## Survey of crystals of two elements with respect to densities of states near the Fermi level

The table below lists the densities of states near the Fermi level of 9 crystals of two elements, calculated with optB88-vdW in VASP 6.6.1. The atomic positions and cell parameters were fixed at the result of a preceding relaxation with PBEsol. Unlike the other columns, the mean atomic mass is derived from the formula alone and was not calculated.

| crystal | structure | DOS within 0.2 eV of the Fermi level (states/eV per atom) | mean atomic mass (u) |
|---|---|---|---|
| AuSn4 | Ccce | 0.444 | 134 |
| CoRu | Cmcm | 1.303 | 80 |
| LaAl2 | cubic Laves | 0.621 | 64 |
| NbSi2 | I4/mmm | 0.324 | 50 |
| PtSi | Pnma | 0.234 | 112 |
| Cr2Al | I4/mmm | 0.840 | 44 |
| Na2Br3 | R-3c | 0.796 | 57 |
| In3Cu | P6_3/mmc | 0.373 | 102 |
| TiSi | Pnma | 0.303 | 38 |

No crystal in the table exceeds the density of states near the Fermi level of CoRu, which is 1.303 states/eV per atom, and none falls below that of PtSi, which is 0.234 states/eV per atom. No clear relation between the density of states near the Fermi level and the mean atomic mass can be seen in this table. For the 3 crystals that contain silicon, the density of states near the Fermi level averages 0.287 states/eV per atom. The corresponding figure for the other crystals is 0.730 states/eV per atom.